**Volume per atom and density of states near the Fermi level of crystals that contain aluminium, computed values**

For 20 crystals that contain aluminium, the volume per atom and density of states near the Fermi level given here were obtained from optB88-vdW calculations carried out with VASP 6.6.1. The mean atomic mass listed in the table is not a result of the calculations but follows directly from the chemical formula.

```
crystal      structure  volume per atom (Å³)  mean atomic mass (u)  DOS within 0.2 eV of the Fermi level (states/eV per atom)
AlAu2           I4/mmm                16.893                 140.3                                                       0.24
Mn3AlCo4         Im-3m                11.439                  53.4                                                       0.60
TiAlRu2        Heusler                14.058                  69.2                                                       0.89
CaAl2Ga2         P-3m1                22.533                  46.7                                                       0.45
Ti3Al4Mo3         Amm2                15.847                  53.9                                                       0.46
TiAlNi2        Heusler                12.725                  48.1                                                       0.88
LuAl3       Cu3Au type                18.367                  64.0                                                       0.34
AlGaCo2        Heusler                11.662                  53.6                                                       0.63
CrAlMo            I4mm                14.138                  58.3                                                       0.88
CaAl2Ge2         P-3m1                21.684                  47.9                                                       0.10
TiNbAlC          P-6m2                14.316                  44.9                                                       0.35
Al4CoNi2Cu        Pmmm                12.199                  43.5                                                       0.48
AlAg          I4_1/amd                17.038                  67.4                                                       0.36
AlGaRu2        Heusler                13.689                  74.7                                                       0.86
LiAl2Pd        Heusler                14.207                  41.8                                                       0.23
Mn3AlIr4         Im-3m                13.946                 120.1                                                       0.68
AlFe         CsCl type                11.795                  41.4                                                       1.11
CaAl2Si2         P-3m1                21.111                  30.0                                                       0.12
AlCu         CsCl type                13.409                  45.3                                                       0.34
AlCuTe2            R3m                28.209                  86.4                                                       0.11
```

The density of states near the Fermi level ranges from 0.10 states/eV per atom for CaAl2Ge2 up to 1.11 states/eV per atom for AlFe. The density of states near the Fermi level and the volume per atom tend to move in opposite directions: where the density of states near the Fermi level is higher, the volume per atom is mostly smaller. TiAlRu2 and Mn3AlCo4 go against this: TiAlRu2 has the higher density of states near the Fermi level of the two (0.89 states/eV per atom against 0.60 states/eV per atom), yet its volume per atom is larger (14.058 Å³ against 11.439 Å³). Averaged over the 3 entries that contain calcium, the density of states near the Fermi level is 0.22 states/eV per atom, compared with 0.56 states/eV per atom for the rest.